**Films with (0001) faces and their density of states near the Fermi level and work function**

The table holds calculated density of states near the Fermi level and work function. It covers 7 films with (0001) faces. The calculations used RPBE in VASP. The crystal structures were relaxed beforehand with a different method, PBE.

| crystal | crystal structure | film | DOS within 0.2 eV of the Fermi level (states/eV per atom) | work function (eV) |
|---|---|---|---|---|
| WSiAs(0001) | – | 9 Å, As at the surface | 0.6 | 4.0 |
| WSiSn(0001) | – | 9 Å, Sn at the surface | 0.7 | 3.5 |
| CuWSi(0001) | – | 9 Å, Cu at the surface | 0.7 | 4.7 |
| NbSi2(0001) | P6_422 | 6.6 Å | 0.9 | 4.0 |
| Ni3S2(0001) | R32 | 7.1 Å | 1.1 | 5.2 |
| GaRu3(0001) | P6_3/mmc | 8.7 Å | 1.3 | 4.5 |
| Ir(0001) | hcp | 20.0 Å | 1.4 | 5.4 |

As a rule, the density of states near the Fermi level is higher where the work function is larger. The rule is not strict. Compare WSiAs(0001) and WSiSn(0001). The work function of WSiAs(0001) is larger: 4.0 eV against 3.5 eV. But its density of states near the Fermi level is lower: 0.6 states/eV per atom against 0.7 states/eV per atom.